## Calculated values of mean nearest-neighbour distance, lattice parameter c and lattice parameter b for crystals of space group Pbcn

The mean nearest-neighbour distance, lattice parameter c and lattice parameter b of 6 crystals of space group Pbcn were computed at the CHGNet 0.3.0+D3(BJ) level with the chgnet package. The table below gives the results.

| crystal | mean nearest-neighbour distance (Å) | c (Å) | b (Å) |
|---|---|---|---|
| TiO2 | 1.8773 | 4.903 | 5.53 |
| In2O3 | 2.1520 | 5.646 | 5.56 |
| GeO2 | 1.8880 | 4.823 | 5.37 |
| SnO2 | 2.0591 | 5.297 | 5.77 |
| CO2 | 1.1750 | 6.159 | 6.22 |
| SiO2 | 1.7715 | 4.502 | 5.05 |

Across the table, the lattice parameter b ranged from 5.05 Å for SiO2 to 6.22 Å for CO2. A larger lattice parameter c tended to go with a larger lattice parameter b. In2O3 (lattice parameter c 5.646 Å, lattice parameter b 5.56 Å) and SnO2 (lattice parameter c 5.297 Å, lattice parameter b 5.77 Å) did not fit: the crystal with the larger lattice parameter c had the smaller lattice parameter b. Replacing one element by the next in its group did not shift the lattice parameter b the same way each time, as CO2 6.22 Å, SiO2 5.05 Å, GeO2 5.37 Å, SnO2 5.77 Å showed.